## Shear modulus and transverse speed of sound for a set of crystals that contain indium

This table covers 14 crystals that contain indium. The columns give shear modulus and transverse speed of sound, calculated with PET-MAD-S 1.6+D3(BJ) using UPET 0.3.1. The mean atomic mass column is derived from the formula alone.

| crystal | structure | mean atomic mass (u) | shear modulus (GPa) | transverse speed of sound (km/s) |
|---|---|---|---|---|
| YScInN3 | Pmmm | 48.5 | 115 | 4.3 |
| AlGa3In2AsP5 | P1 | 58.0 | 41 | 3.1 |
| AlInAsP | Pmm2 | 61.9 | 34 | 2.8 |
| GaIn3P4 | P-43m | 67.3 | 35 | 2.7 |
| AlGaIn2S6 | R3 | 51.9 | 33 | 2.7 |
| AlIn2AsP2 | Cm | 65.6 | 33 | 2.7 |
| Al2In2SbAsP2 | Pmm2 | 67.8 | 32 | 2.7 |
| Ga2In2SbAsP2 | Pm | 78.5 | 33 | 2.5 |
| AlGaIn2As4 | Pmm2 | 78.3 | 32 | 2.5 |
| AlIn3SbAsP2 | Pmm2 | 78.8 | 30 | 2.4 |
| Ga3In3Sb2As2P2 | Pmn2_1 | 84.1 | 31 | 2.4 |
| In4SbAsP2 | P-4m2 | 89.7 | 25 | 2.2 |
| Ga3InSb4 | P-43m | 101.4 | 26 | 2.1 |
| InAsS4 | I-4 | 53.0 | 12 | 1.9 |

Sorting by the shear modulus roughly sorts the crystals by the transverse speed of sound as well, in the same direction. The tendency does not hold for Ga2In2SbAsP2 and Al2In2SbAsP2. Ga2In2SbAsP2 has a higher shear modulus (33 GPa vs. 32 GPa). Its transverse speed of sound is nonetheless lower (2.5 km/s vs. 2.7 km/s). For the 10 crystals that contain arsenic, the mean shear modulus is 30 GPa. For the rest it is 52 GPa.